The net spin moment per atom and band gap on the k-point mesh of crystals that contain tin

Using VASP with PBE+U, the net spin moment per atom and band gap on the k-point mesh were computed for 16 crystals that contain tin. The table below summarises the results. Gaps under 0.1 eV are given as zero.

| crystal | structure | net moment per atom (μB) | gap on the k-point mesh (eV) |
|---|---|---|---|
| Gd12Mn6Sn | Im-3 | 4.054 | 0.00 |
| EuNi9Sn2 | P4/mbm | 0.487 | 0.00 |
| Gd5Ge2Sn2 | Cmce | 4.054 | 0.00 |
| Li8Eu7Sn10 | Cmmm | 2.018 | 0.00 |
| EuPtSn | Pnma | 2.376 | 0.00 |
| Eu2SnBi3 | P6_3/mmc | 2.405 | 0.00 |
| Li4Cr5Sn3O16 | Cm | 0.500 | 0.25 |
| CrAgSnO4 | Imma | 0.000 | 0.53 |
| La3MnSnO8 | Cmcm | 0.154 | 0.61 |
| EuHgSnSe4 | Ama2 | 1.000 | 1.00 |
| CsCrSn3O8 | Cm | 0.231 | 1.44 |
| FeWSn2O6 | C2/m | 0.000 | 1.94 |
| Fe4Sn2O9F2 | C2/m | 0.000 | 1.96 |
| VSnBiO5 | P-1 | 0.000 | 2.19 |
| KMnSnF7 | Cmcm | 0.000 | 2.73 |
| MnTlSnF7 | Cmcm | 0.000 | 3.25 |

On the whole, where the net spin moment per atom was larger, the band gap on the k-point mesh was smaller. This tendency did not hold for CsCrSn3O8 and CrAgSnO4. Although CsCrSn3O8 had the larger net spin moment per atom (0.231 μB against 0.000 μB), its band gap on the k-point mesh of 1.44 eV was larger than the 0.53 eV of CrAgSnO4. Splitting the table gave a mean band gap on the k-point mesh of 2.65 eV for the 3 crystals that contain fluorine and of 0.61 eV for the others. It should be kept in mind that calculations of this kind did not establish that each crystal could be prepared, and some existed only in theory.